# Calculated shear modulus and volume per atom for crystals that contain tantalum

For 11 crystals that contain tantalum, shear modulus and volume per atom were calculated with SevenNet-0 using SevenNet 0.13.0. The results are listed below.

```
crystal     structure  shear modulus (GPa)  volume per atom (Å³)
TaNb2C3         P-3m1                132.8                  11.4
TaNb5C3N3        P31m                 97.4                  11.2
HfTiTa2N4        P2/m                 85.5                  10.7
TiTaW2Mo4        R-3m                 46.9                  16.2
HfTa2NbMo4     P4/mmm                 29.5                  17.3
Y2TaNbO8           P1                 67.4                  12.4
HfTiTaRuO8        P-1                 72.2                  11.7
TaNbCo2        P4/mmm                 19.0                  14.7
ZrTaCN           R-3m                 98.4                  11.9
TaSi2C3          P3m1                 80.7                  11.7
TaAlCoIr         P4mm                 42.5                  13.7
```

HfTa2NbMo4 has the largest volume per atom, 17.3 Å³, and HfTiTa2N4 the smallest, 10.7 Å³. In most pairs of crystals, the one with the higher shear modulus has the smaller volume per atom. The tendency does not hold for TaNb2C3 and HfTiTa2N4. With shear modulus values of 132.8 GPa and 85.5 GPa, the volume per atom of TaNb2C3 is larger: 11.4 Å³ against 10.7 Å³. Averaged over the 3 crystals that contain nitrogen, volume per atom is 11.3 Å³. Over the other crystals it is 13.6 Å³.